Listed below are the distance to the site's neighbours, substitution energy, change in volume per atom and density of states near the Fermi level of 11 point defects in crystals that contain chromium, as calculated with PBEsol in VASP.

| crystal | crystal structure | defect | mean distance to neighbours (Å) | substitution energy (eV) | change in volume (%) | DOS within 0.4 eV of the Fermi level (states/eV per atom) |
|---|---|---|---|---|---|---|
| NbCrN | P4/nmm | Ta-doped, cell of 24 atoms | 2.16 | 0.03 | 0.0 | 0.388 |
| MgCr5Se8 | F-43m | S-doped, cell of 28 atoms | 2.41 | -0.30 | -1.0 | 0.310 |
| TiCrC2 | R-3m | W-doped, cell of 28 atoms | 2.10 | -0.33 | 2.2 | 0.493 |
| Hf4CrN5 | I4/m | C-doped, cell of 30 atoms | 2.19 | 1.71 | 0.4 | 0.379 |
| Cr2AlC | P6_3/mmc | Ga-doped, cell of 32 atoms | 2.72 | 0.08 | -0.1 | 0.845 |
| Cr4AlGaC2 | P-6m2 | Cd-doped, cell of 32 atoms | 2.78 | 1.15 | 1.5 | 0.862 |
| TaCrO4 | Cmmm | W-doped, cell of 24 atoms | 1.96 | 2.69 | -0.7 | 0.196 |
| Cr3Si | Pm-3n | Sn-doped, cell of 32 atoms | 2.60 | 2.80 | 2.4 | 0.707 |
| Cr2CuSe4 | spinel | Ga-doped, cell of 28 atoms | 2.42 | -0.49 | 2.2 | 0.288 |
| Cr2CuS4 | spinel | Al-doped, cell of 28 atoms | 2.26 | -1.51 | 2.2 | 0.309 |
| TaNbCr4 | F-43m | Ti-doped, cell of 24 atoms | 2.86 | -0.14 | -0.4 | 0.912 |

Looking at the distance to the site's neighbours column, the values range from 1.96 Å for W-doped TaCrO4 up to 2.86 Å for Ti-doped TaNbCr4. On the whole, a higher density of states near the Fermi level tends to come with a larger distance to the site's neighbours. W-doped TiCrC2 and Ga-doped Cr2CuSe4 go against this tendency. With a density of states near the Fermi level of 0.493 states/eV per atom, W-doped TiCrC2 is above Ga-doped Cr2CuSe4 (0.288 states/eV per atom), while the distance to the site's neighbours of W-doped TiCrC2, 2.10 Å, is smaller than that of Ga-doped Cr2CuSe4, 2.42 Å.

All defects here are neutral. Their energies refer to atoms exchanged with the pure elements.